The table gives bulk modulus, mean nearest-neighbour distance, Young's modulus and minimum direct gap of 8 crystals of three elements. These are calculated values, obtained with revPBE in SIESTA.

\begin{tabular}{lrrrrr}
\hline
crystal & structure & bulk modulus (GPa) & mean nearest-neighbour distance (Å) & Young's modulus (GPa) & minimum direct gap (eV) \\
\hline
ScInN2 & P4/mmm & 164.31 & 2.32 & 266 & 0.5 \\
MgCd3Te4 & P3m1 & 28.89 & 2.89 & 28 & 0.9 \\
SnSiO4 & F-43m & 94.73 & 1.69 & 43 & 2.3 \\
ScInN2 & R-3m & 169.64 & 2.30 & 249 & 2.1 \\
CaAg2O2 & C2/c & 39.03 & 2.15 & 32 & 1.4 \\
YIn2N3 & P-3m1 & 144.02 & 2.41 & 206 & 0.7 \\
Al3SbAs2 & Imm2 & 57.72 & 2.54 & 89 & 1.2 \\
MgCd3Se4 & P3m1 & 40.86 & 2.69 & 38 & 1.0 \\
\hline
\end{tabular}

ScInN2 (R-3m) has the highest bulk modulus in the table, at 169.64 GPa. MgCd3Te4 has the lowest, at 28.89 GPa. Crystals with a higher Young's modulus mostly have a higher bulk modulus as well. Compare ScInN2 (P4/mmm) and ScInN2 (R-3m). Young's modulus: 266 GPa and 249 GPa. Bulk modulus: 164.31 GPa and 169.64 GPa. So ScInN2 (P4/mmm) has the higher Young's modulus but the lower bulk modulus. The 3 crystals that contain indium have a mean bulk modulus of 159.32 GPa. The others average 52.25 GPa.